Table of densities of states near the Fermi level for crystals that contain tantalum

Here we list densities of states near the Fermi level for 16 crystals that contain tantalum. The calculations used revPBE and were run in FLEUR MaX-R8.1. The structures used here come from an earlier relaxation with PBE. The column for mean atomic mass is taken from the formula. No calculation was needed for it.

```
crystal             DOS within 0.2 eV of the Fermi level (states/eV per atom)  mean atomic mass (u)
TaNbAsP (Imm2)                                                           0.17                 94.94
TaCoIrRu (Pmmm)                                                          0.85                133.29
TaNb2N3 (P-3m1)                                                          0.45                 68.13
TaCu (P4/mmm)                                                            0.90                122.25
Ta3Nb2C5 (I4/mmm)                                                        0.34                 78.87
HfTi3TaN5 (R3m)                                                          0.40                 57.31
Ba2TaFeO6 (P4/mmm)                                                       0.23                 60.74
Ta3Si (Pm-3n)                                                            1.10                142.73
TaSi (Cmmm)                                                              0.41                104.52
ZrTa3Si4 (Pmm2)                                                          0.46                 93.30
TaNb (P4/nmm)                                                            1.48                136.93
TaN (WC type)                                                            0.03                 97.48
TaW (Cmmm)                                                               0.76                182.39
TaW (P2/m)                                                               0.77                182.39
HfTaN2 (P-6m2)                                                           0.33                 96.86
TiTa2NbRu4 (Cmmm)                                                        0.92                113.37
```

The table shows a trend. Where the mean atomic mass is higher, the density of states near the Fermi level is mostly higher. The trend does not hold for TaN and TaNb2N3. Mean atomic mass: 97.48 u for TaN, 68.13 u for TaNb2N3. Density of states near the Fermi level: 0.03 states/eV per atom for TaN, 0.45 states/eV per atom for TaNb2N3. So TaN has the higher mean atomic mass, but its density of states near the Fermi level is lower. TaNbAsP and HfTi3TaN5 also break the trend. Mean atomic mass: 94.94 u for TaNbAsP, 57.31 u for HfTi3TaN5. Density of states near the Fermi level: 0.17 states/eV per atom for TaNbAsP, 0.40 states/eV per atom for HfTi3TaN5. So TaNbAsP has the higher mean atomic mass but the lower density of states near the Fermi level. Mean density of states near the Fermi level: 0.30 states/eV per atom for the 4 crystals that contain nitrogen, 0.70 states/eV per atom for the others. Some of these crystals exist only on paper. The calculations do not show which ones can be made.